**Computed mean nearest-neighbour distance, elastic constant C33 and elastic constant C44 of crystals of space group P4_2/mnm that contain oxygen**

r2SCAN calculations in the unnamed plane-wave code supplied the mean nearest-neighbour distance, elastic constant C33 and elastic constant C44 of the 9 crystals of space group P4_2/mnm that contain oxygen in the following table.

```
crystal  mean nearest-neighbour distance (Å)  C33 (GPa)  C44 (GPa)
CdO                                   2.1635        164         15
ZrO2                                  2.1049        468         99
MgBi2O6                               2.0867        294         70
SnO2                                  2.0590        438         99
MgSb2O6                               1.9911        411        107
In2MoO6                               1.9663        378         68
MgO                                   1.9511        219         49
ZnO                                   1.9385        241         33
GeO2                                  1.8771        586        158
```

The elastic constant C33 ranges from 164 GPa for CdO to 586 GPa for GeO2. Sorting the table by elastic constant C44 shows the elastic constant C33 increasing for the most part. A departure from this is found for MgSb2O6 and ZrO2. Although the elastic constant C44 of MgSb2O6 is higher (107 GPa versus 99 GPa), its elastic constant C33 is lower (411 GPa versus 468 GPa).